This table collects PBEsol results for the minimum optical phonon frequency, effective electron mass and linear thermal expansion coefficient at 300 K of 12 crystals of two elements. I performed the calculations with VASP.

| crystal | structure | min. optical phonon at Γ (cm⁻¹) | electron mass (mₑ) | linear thermal expansion at 300 K (×10⁻⁶/K) |
|---|---|---|---|---|
| Ga2S3 | R-3c | 72.59 | 0.07 | 11.14 |
| InI | Cmcm | 22.73 | 0.19 | 40.20 |
| Ga2O3 | C2/m | 105.60 | 0.23 | 5.07 |
| Li3As | P6_3/mmc | 83.58 | 0.28 | 21.88 |
| AlN | wurtzite | 235.51 | 0.30 | 2.96 |
| MgO | wurtzite | 192.22 | 0.34 | 4.57 |
| BaSe3 | P-42_1m | 59.12 | 0.36 | 21.00 |
| SiS2 | I-42d | 115.63 | 0.49 | 10.05 |
| InF3 | R-3c | 109.89 | 0.49 | 26.63 |
| SrF2 | fluorite | 217.10 | 0.51 | 17.68 |
| CrSi2 | P6_422 | 205.27 | 0.81 | 7.51 |
| TiO2 | C2/m | 121.36 | 2.01 | 3.35 |

As a rule, though not without exceptions, the crystals with a higher minimum optical phonon frequency are those whose linear thermal expansion coefficient at 300 K is smaller. An exception: SrF2 has a higher minimum optical phonon frequency than Ga2O3 (217.10 cm⁻¹ against 105.60 cm⁻¹), yet its linear thermal expansion coefficient at 300 K of 17.68 ×10⁻⁶/K is larger than the 5.07 ×10⁻⁶/K of Ga2O3. The tendency fails as well for InF3 against Ga2S3: the minimum optical phonon frequency is higher for InF3 (109.89 cm⁻¹ vs. 72.59 cm⁻¹), but the linear thermal expansion coefficient at 300 K of InF3 is larger (26.63 ×10⁻⁶/K vs. 11.14 ×10⁻⁶/K). The mean linear thermal expansion coefficient at 300 K is 4.33 ×10⁻⁶/K for the 3 crystals that contain oxygen and 17.67 ×10⁻⁶/K for those that do not.